Here are 14 films with (100) faces, each with its electron affinity, band gap, mean nearest-neighbour distance and ionisation energy as calculated with LDA in CP2K 2026.2.

| crystal | crystal structure | film | electron affinity (eV) | band gap (eV) | mean nearest-neighbour distance (Å) | ionisation energy (eV) |
|---|---|---|---|---|---|---|
| Sc2GeTe4(100) | I-4m2 | 8.7 Å | 4.49 | 0.445 | 2.765 | 4.934 |
| Sc2GeTe2Se2(100) | Imm2 | 8.3 Å | 4.38 | 0.387 | 2.632 | 4.764 |
| GaIn2As3(100) | Imm2 | 8.4 Å | 4.04 | 0.936 | 2.489 | 4.976 |
| ZnCd4Se2S3(100) | Imm2 | 8.2 Å | 4.36 | 1.610 | 2.416 | 5.967 |
| GaIn2N3(100) | Cmc2_1 | 15.6 Å | 5.00 | 0.519 | 1.998 | 5.523 |
| ZrO2(100) | Pca2_1 | 5.3 Å | 4.09 | 3.663 | 1.993 | 7.756 |
| KLaTi2O6(100) | I-42m | 8.2 Å | 4.17 | 2.335 | 1.980 | 6.502 |
| LaAlO3(100) | I4/mcm | 8.1 Å | 2.89 | 3.659 | 1.945 | 6.547 |
| TiO2(100) | – | 14 Å, O at the surface | 5.71 | 2.103 | 1.855 | 7.808 |
| Al2O3(100) | C2/m | 5.8 Å | 2.75 | 4.466 | 1.771 | 7.219 |
| TiSiO4(100) | Cmmm | 9.4 Å | 7.19 | 0.631 | 1.766 | 7.819 |
| SiO2(100) | rutile | 6.4 Å | 4.31 | 4.901 | 1.717 | 9.208 |
| BiPO4(100) | Cmcm | 10.5 Å | 4.72 | 2.987 | 1.677 | 7.708 |
| BSbO4(100) | I-4 | 12.0 Å | 4.34 | 2.373 | 1.525 | 6.718 |

The range of band gap runs from 0.387 eV for Sc2GeTe2Se2(100) up to 4.901 eV for SiO2(100). As a rule, a larger band gap comes with a higher ionisation energy here, with some exceptions. LaAlO3(100) and TiSiO4(100) are an exception. LaAlO3(100) has a larger band gap than TiSiO4(100) (3.659 eV and 0.631 eV), but a lower ionisation energy (6.547 eV and 7.819 eV). The mean band gap is 3.013 eV among the 9 crystals that contain oxygen and 0.779 eV among the others.